Crystals that contain sulfur: minimum direct gaps

For 14 crystals that contain sulfur, the minimum direct gaps were calculated in VASP 6.6.1 at the r2SCAN0 level and are listed in the table. All calculations start from structures relaxed with r2SCAN. The column for mean atomic mass is taken from the formula of each crystal rather than calculated.

| crystal | mean atomic mass (u) | minimum direct gap (eV) |
|---|---|---|
| Cd4Te2SeS (P-42m) | 101.98 | 2.22 |
| LiNbS3 (R3c) | 39.21 | 2.52 |
| CdS (zinc blende) | 72.23 | 3.07 |
| Cd2Ag4GeSnS8 (Pm) | 69.01 | 2.50 |
| InS (Pnnm) | 73.44 | 3.47 |
| AlS (Pnnm) | 29.52 | 3.48 |
| Cd5PbSe3S3 (Cm) | 91.86 | 3.08 |
| GaS (Pnnm) | 50.89 | 3.69 |
| Zn5PbSe3S3 (Cm) | 72.27 | 3.61 |
| Mg5PbSe3S3 (Cm) | 55.15 | 4.10 |
| MgS (NiAs type) | 28.18 | 5.93 |
| Hg5PbSe3S3 (Cm) | 128.60 | 1.56 |
| GaBiTeS2 (Imm2) | 94.08 | 2.81 |
| Mg4Te2SeS (P-42m) | 57.93 | 3.67 |

The minimum direct gap is largest for MgS and smallest for Hg5PbSe3S3, with values of 5.93 eV and 1.56 eV. The minimum direct gap and the mean atomic mass tend to move in opposite directions: where the minimum direct gap is larger, the mean atomic mass is usually lower.

Zn5PbSe3S3 goes against this tendency. Its minimum direct gap is larger than that of LiNbS3 (3.61 eV against 2.52 eV), yet its mean atomic mass is higher (72.27 u against 39.21 u). The same happens for Cd5PbSe3S3 compared with Cd2Ag4GeSnS8. With 3.08 eV against 2.50 eV, Cd5PbSe3S3 has the larger minimum direct gap of the two, while its mean atomic mass (91.86 u) is higher than that of Cd2Ag4GeSnS8 (69.01 u).